## Calculated distance to the site's neighbours and maximum atomic spin moment of point defects in crystals that contain chromium

I run PBE calculations in the unnamed plane-wave code for 11 point defects in crystals that contain chromium, and the table shows the resulting distance to the site's neighbours and maximum atomic spin moment.

| crystal | crystal structure | defect | mean distance to neighbours (Å) | max. spin moment of an atom (μB) |
|---|---|---|---|---|
| HfTaCr4N6 | P3m1 | 25% Ru | 2.29 | 1.89 |
| LaCrSb3 | Pbcm | 12.5% V | 2.82 | 2.61 |
| KCrP2S7 | C2 | 7.14% As | 2.29 | 2.59 |
| Cr2SiGeSe6 | – | In-doped, sheet, cell of 40 atoms | 2.60 | 2.85 |
| NaLiCr2O4 | P-1 | Pb-doped, cell of 32 atoms | 2.32 | 2.38 |
| CrAgSe2 | R3m | Co-doped, +1% biaxial strain in the (0001) plane, cell of 28 atoms | 2.54 | 2.88 |
| CrFeO3 | R-3 | Co-doped, cell of 40 atoms | 1.99 | 3.51 |
| CrN | I4/mmm | O-doped, cell of 32 atoms | 2.14 | 2.08 |
| Zr2CrB2 | P4/mbm | Hf-doped, cell of 30 atoms | 2.64 | 1.03 |
| CrNiAs | P-62m | P-doped, cell of 27 atoms | 2.36 | 2.77 |
| Cr4AlCuS8 | F-43m | Sn-doped, cell of 28 atoms | 2.61 | 2.67 |

The maximum atomic spin moment is largest for Co-doped CrFeO3, at 3.51 μB, and smallest for Hf-doped Zr2CrB2, at 1.03 μB. I see no clear relation between the distance to the site's neighbours and the maximum atomic spin moment in this table. The distance to the site's neighbours hardly separates Hf-doped Zr2CrB2 (2.64 Å) from Sn-doped Cr4AlCuS8 (2.61 Å), while the maximum atomic spin moment does: 1.03 μB for Hf-doped Zr2CrB2, 2.67 μB for Sn-doped Cr4AlCuS8.